For 9 crystals of space group I-42d, we compute the median optical transition energy, lattice parameter a and minimum direct gap with HSE06, using VASP, and collect the results in the table below.

```
crystal,median optical transition energy (eV),a (Å),minimum direct gap (eV)
MgPbP2,4.1,5.95,1.15
CdGeP2,4.9,5.76,1.71
ZnSnP2,5.0,5.67,1.71
MgSiAs2,5.1,5.91,1.84
MgGeP2,5.4,5.75,2.13
InAgSe2,5.5,6.17,0.98
MgSiP2,5.6,5.71,2.00
CuBSe2,6.3,5.32,2.41
AlAgSe2,6.6,6.01,2.33
```

As a rule, the table shows a higher median optical transition energy for crystals whose minimum direct gap is larger. Compared with InAgSe2, CdGeP2 goes against the trend. It has a larger minimum direct gap, 1.71 eV instead of 0.98 eV, and still its median optical transition energy of 4.9 eV is lower than the 5.5 eV of InAgSe2. The highest median optical transition energy we find is that of AlAgSe2, 6.6 eV, and the lowest median optical transition energy is that of MgPbP2, 4.1 eV.